**Computed density, band gap and mean nearest-neighbour distance across crystals of space group Fm-3m that contain fluorine**

Here are density, band gap and mean nearest-neighbour distance for 7 crystals of space group Fm-3m that contain fluorine. Every value was calculated with r2SCAN+SOC, using the unnamed plane-wave code.

```
crystal  density (g/cm³)  band gap (eV)  mean nearest-neighbour distance (Å)
BiF3                 9.5          3.941                               2.4739
SbF3                 6.7          3.993                               2.4362
LaF3                 6.6          5.842                               2.5191
YF3                  5.7          6.514                               2.3924
AsF3                 5.6          2.740                               2.3294
Cs2PtF6              5.2          3.047                               2.2299
SrGeF6               3.1          7.282                               1.8748
```

Of all entries, BiF3 shows the highest density, 9.5 g/cm³, and SrGeF6 the lowest, 3.1 g/cm³. Mostly, the crystals with a larger mean nearest-neighbour distance also show a higher density. LaF3 goes against this: its mean nearest-neighbour distance is larger than that of BiF3 (2.5191 Å against 2.4739 Å), yet its density is lower, 6.6 g/cm³ against 9.5 g/cm³. The density goes up steadily along AsF3 5.6 g/cm³, SbF3 6.7 g/cm³, BiF3 9.5 g/cm³, as one element moves down its group.